Computed electron affinity and effective hole mass for a set of sheets that contain sulfur

Listed below are the electron affinity and effective hole mass of 10 sheets that contain sulfur, each computed at the r2SCAN level with VASP. All crystal structures had been relaxed with r2SCAN+D3(BJ) before these calculations.

\begin{tabular}{lrrr}
\hline
crystal & form & electron affinity (eV) & hole mass (mₑ) \\
\hline
Ga2SeS & 2 layers & 3.7 & 3.497 \\
W2Se3S & single layer & 3.7 & 0.425 \\
Mo2TeSe2S & 2 layers & 4.1 & 1.827 \\
Bi2Te2S & single layer & 4.4 & 0.348 \\
Hf3SeS5 & 2 layers & 5.1 & 0.267 \\
Sn2SeS3 & 2 layers & 5.1 & 0.470 \\
ZrHf2Se2S4 & 2 layers & 5.1 & 0.243 \\
Sn3Se4S2 & 2 layers & 5.2 & 0.361 \\
ZrS2 & 2 layers & 5.3 & 0.289 \\
HfTiS4 & 2 layers & 5.6 & 0.223 \\
\hline
\end{tabular}

The mean electron affinity was 5.3 eV among the 3 crystals that contain hafnium and 4.5 eV among those that did not. When the crystals were compared pairwise, the one with the larger effective hole mass usually had the smaller electron affinity.

For Sn2SeS3 and Bi2Te2S, the relation was reversed: Sn2SeS3 had the larger effective hole mass (0.470 mₑ, compared with 0.348 mₑ), yet its electron affinity (5.1 eV) was larger than that of Bi2Te2S (4.4 eV). Sn3Se4S2 and Hf3SeS5 were also an exception: Sn3Se4S2 had the larger effective hole mass (0.361 mₑ against 0.267 mₑ), yet its electron affinity was larger than that of Hf3SeS5 (5.2 eV against 5.1 eV).